**Values of volume per atom and density for a set of crystals of two elements**

For 10 crystals of two elements, I calculated the volume per atom and density with TPSS in VASP, and the results are in the table below. Unlike the other columns, the mean atomic mass is simply worked out from the formula.

```
crystal	structure	mean atomic mass (u)	volume per atom (Å³)	density (g/cm³)
PtW3	Pm-3n	187	15.546	19.94
Hf3N4	Fd-3m	84	13.259	10.58
Si6Sn5	C2/c	69	21.654	5.31
ScRu	CsCl type	73	16.260	7.46
ZrSe	rock salt	85	20.536	6.88
PtGe2	fluorite	113	18.481	10.19
In3Pt2	P-3m1	147	20.277	12.03
Ti3Sn	P6_3/mmc	66	17.609	6.18
Si3N4	I-43d	20	9.658	3.45
GeSn	wurtzite	96	28.569	5.56
```

GeSn has the largest volume per atom in the table, at 28.569 Å³, and Si3N4 the smallest, at 9.658 Å³. The mean atomic mass and the volume per atom don't seem to be related in any clear way here. On average, the volume per atom is 22.611 Å³ for the 3 crystals that contain tin and 16.288 Å³ for the others.